**Calculated formation energy and maximum atomic spin moment for crystals of four elements**

The table below lists the formation energy and maximum atomic spin moment of 12 crystals of four elements, all calculated with PBE+U in VASP 6.6.1.

| crystal | formation energy (eV/atom) | max. spin moment of an atom (μB) |
|---|---|---|
| KVW2O9 (Cmmm) | -2.244 | 0.0 |
| CaLaNiO4 (Cmcm) | -2.694 | 1.4 |
| Rb2Na4Ni2O5 (P4_2/mnm) | -1.324 | 1.6 |
| BaTi2Cr2O9 (Pmmn) | -2.846 | 2.2 |
| Rb2NaCo2F7 (Fmmm) | -2.669 | 2.8 |
| LaMnAlO5 (P3_1) | -2.876 | 3.0 |
| MnCuAs2O7 (C2) | -1.614 | 4.5 |
| K2Mn3Si5O14 (P-1) | -2.763 | 4.6 |
| BaMn2Sb2O8 (R-3) | -2.082 | 4.6 |
| Hf2MnCu2F14 (P1) | -3.227 | 4.6 |
| Rb2Mn2Ge2O7 (P-31m) | -2.072 | 4.6 |
| NaMnP3O9 (P-6c2) | -2.622 | 4.7 |

The formation energy and the maximum atomic spin moment do not appear to be connected in any evident way here. Averaged over the 3 crystals that contain rubidium, the formation energy comes to -2.022 eV/atom. For the remaining crystals the mean is -2.552 eV/atom.

It should be said that such calculations cannot tell us whether each of these crystals can actually be made. Some are known only on paper.